For 8 crystals of space group Amm2, the table gives the formation energy, volume per atom and net spin moment per atom as calculated with PBEsol in VASP 6.6.1.

| crystal | formation energy (eV/atom) | volume per atom (Å³) | net moment per atom (μB) |
|---|---|---|---|
| SrCaRu2O6 | −1.898 | 11.41 | 0.0 |
| Ta2Co11NiMo2 | −0.194 | 11.32 | 0.2 |
| Co2PdPt3Si3 | −0.496 | 13.42 | 0.2 |
| V2CrRh5 | −0.310 | 13.09 | 0.2 |
| TaMnH | −0.101 | 10.20 | 0.5 |
| Fe7Ni2W | 0.031 | 11.28 | 1.5 |
| Fe6Co2NiPt3 | −0.083 | 12.15 | 1.7 |
| Fe5Co3NiPt | −0.011 | 11.32 | 1.8 |

The formation energy and the net spin moment per atom mostly rise together: crystals with a higher formation energy usually show a larger net spin moment per atom. Fe7Ni2W and Fe6Co2NiPt3 go against this tendency: Fe7Ni2W has the higher formation energy of the two (0.031 eV/atom against −0.083 eV/atom), yet its net spin moment per atom, 1.5 μB, is smaller than that of Fe6Co2NiPt3, 1.7 μB. Among the crystals, 4 contain nickel. Their formation energies average −0.064 eV/atom, those of the others −0.701 eV/atom.